**Table of gap between filled and empty levels, change in volume per atom and maximum atomic spin moment for point defects in crystals that contain niobium**

Here 13 point defects in crystals that contain niobium are compared by their gap between filled and empty levels, change in volume per atom and maximum atomic spin moment, each value calculated with r2SCAN as implemented in VASP.

| crystal | crystal structure | defect | gap between filled and empty levels (eV) | change in volume (%) | max. spin moment of an atom (μB) |
|---|---|---|---|---|---|
| LiNbCl6 | R-3 | W-doped, cell of 32 atoms | 0.000 | -0.7 | 0.77 |
| NbAsO5 | P4/nmm | Mo-doped, cell of 28 atoms | 0.000 | 1.9 | 0.52 |
| TaNbAl2O8 | Cm | 4.17% P | 1.395 | 1.9 | 0.32 |
| YNbO4 | P2/c | W-doped, cell of 24 atoms | 0.518 | 0.0 | 0.72 |
| La2TaNbO8 | C2 | Sr-doped, cell of 24 atoms | 0.000 | 0.6 | 0.09 |
| Ta2NbSbO10 | Cm | 5% N | 1.400 | -0.4 | 0.57 |
| Y2TaNbO8 | C2 | Hf-doped, cell of 24 atoms | 0.502 | -3.2 | 0.73 |
| Nb2FePtSn2 | I-42d | Tl-doped, cell of 24 atoms | 0.000 | 0.9 | 1.52 |
| Nb4Ag2O11 | R3c | N-doped, cell of 34 atoms | 0.603 | 0.8 | 0.33 |
| LaNbO4 | C2/c | Sr-doped, cell of 24 atoms | 0.000 | 2.1 | 0.08 |
| NbInO4 | P2/c | Sn-doped, cell of 24 atoms | 0.000 | 1.3 | 0.23 |
| NbCu3Se4 | P-43m | Mo-doped, cell of 32 atoms | 0.000 | -0.4 | 0.71 |
| TaNbO5 | P2_1/m | 5% N | 0.736 | 0.5 | 0.56 |

As a rule, though not without exceptions, a larger maximum atomic spin moment goes with a smaller change in volume per atom in this table. Compare Tl-doped Nb2FePtSn2 with Ta2NbSbO10 with 5% N. With 1.52 μB against 0.57 μB, Tl-doped Nb2FePtSn2 has the larger maximum atomic spin moment, and still its change in volume per atom is larger: 0.9 % against -0.4 %. We find a further exception in Mo-doped NbAsO5 and Sr-doped La2TaNbO8. Although Mo-doped NbAsO5 has the larger maximum atomic spin moment of the two, 0.52 μB compared with 0.09 μB, its change in volume per atom (1.9 %) is larger than that of Sr-doped La2TaNbO8 (0.6 %). Averaged over the 10 crystals that contain oxygen, the maximum atomic spin moment comes to 0.41 μB, compared with 1.00 μB for the rest. Of all entries, Tl-doped Nb2FePtSn2 shows the largest maximum atomic spin moment (1.52 μB), while Sr-doped LaNbO4 shows the smallest (0.08 μB). Similar maximum atomic spin moment does not guarantee similar change in volume per atom, as W-doped YNbO4 (0.72 μB, 0.0 %) and Hf-doped Y2TaNbO8 (0.73 μB, -3.2 %) show.